Each row of the table is one of 14 crystals of space group C2 that contain phosphorus, and the columns give the Young's modulus and effective electron mass. These values were obtained by calculation with PBEsol in VASP.

<table>
<tr><th>crystal</th><th>Young's modulus (GPa)</th><th>electron mass (mₑ)</th></tr>
<tr><td>Al2Ga2P3Cl3</td><td>77</td><td>0.17</td></tr>
<tr><td>Al6Sb2AsP3</td><td>95</td><td>0.32</td></tr>
<tr><td>Cd2Ge2AsP3</td><td>90</td><td>0.05</td></tr>
<tr><td>AlIn4As3P2</td><td>81</td><td>0.04</td></tr>
<tr><td>Cd2As3P</td><td>57</td><td>0.23</td></tr>
<tr><td>Al6Sb2As3P</td><td>91</td><td>0.32</td></tr>
<tr><td>Ga3AsP2O12</td><td>60</td><td>0.59</td></tr>
<tr><td>Cd4P6ICl</td><td>66</td><td>0.31</td></tr>
<tr><td>Ga2In3P5</td><td>99</td><td>0.07</td></tr>
<tr><td>Cd2AsP3</td><td>66</td><td>0.28</td></tr>
<tr><td>Mg2Ge2SbAs2P</td><td>62</td><td>0.09</td></tr>
<tr><td>AlAgAs2P2</td><td>72</td><td>0.24</td></tr>
<tr><td>BPS2O2</td><td>100</td><td>0.60</td></tr>
<tr><td>Ga3As2PO12</td><td>55</td><td>0.49</td></tr>
</table>

It is worth checking whether effective electron mass and Young's modulus are related. In this table they show no clear connection. Compare Ga3AsP2O12 and BPS2O2. Their effective electron mass is almost identical (0.59 mₑ and 0.60 mₑ), while their Young's modulus differs clearly (60 GPa and 100 GPa).